# Computed minimum direct gaps for a set of crystals that contain barium

Using WC calculations run in Elk, the minimum direct gaps were determined for 10 crystals that contain barium. The results are shown below. All structures entering these calculations had previously been relaxed with PBEsol. Unlike the other columns, the mean atomic mass does not come from the calculations. It is fixed by the formula of each crystal.

```
crystal            structure  mean atomic mass (u)  minimum direct gap (eV)
BaSrF4                P4/nmm                    50                     6.94
KBaF3       cubic perovskite                    47                     4.50
BaSb2O6                P-31m                    53                     3.22
BaTiO3                  Amm2                    47                     2.49
BaS                rock salt                    85                     2.14
Ba2TaAlO6             P4/mmm                    58                     1.31
Ba2PCl                  R-3m                    85                     1.04
Ba2NCl                  R-3m                    81                     0.90
Ba2SbCl                 R-3m                   108                     0.85
BaCaLi2Sb2             P-3m1                    72                     0.68
```

On the whole, the mean atomic mass runs against the minimum direct gap, with crystals of larger minimum direct gap mostly showing a lower mean atomic mass. A counterexample is provided by BaS, whose minimum direct gap of 2.14 eV is larger than the 0.68 eV of BaCaLi2Sb2, while its mean atomic mass of 85 u is higher than that of BaCaLi2Sb2, which is 72 u. Averaged over the 3 crystals that contain chlorine, the minimum direct gap is 0.93 eV, compared with 3.04 eV for the others. Of the crystals listed, BaSrF4 has the largest minimum direct gap (6.94 eV), while the smallest minimum direct gap belongs to BaCaLi2Sb2 (0.68 eV).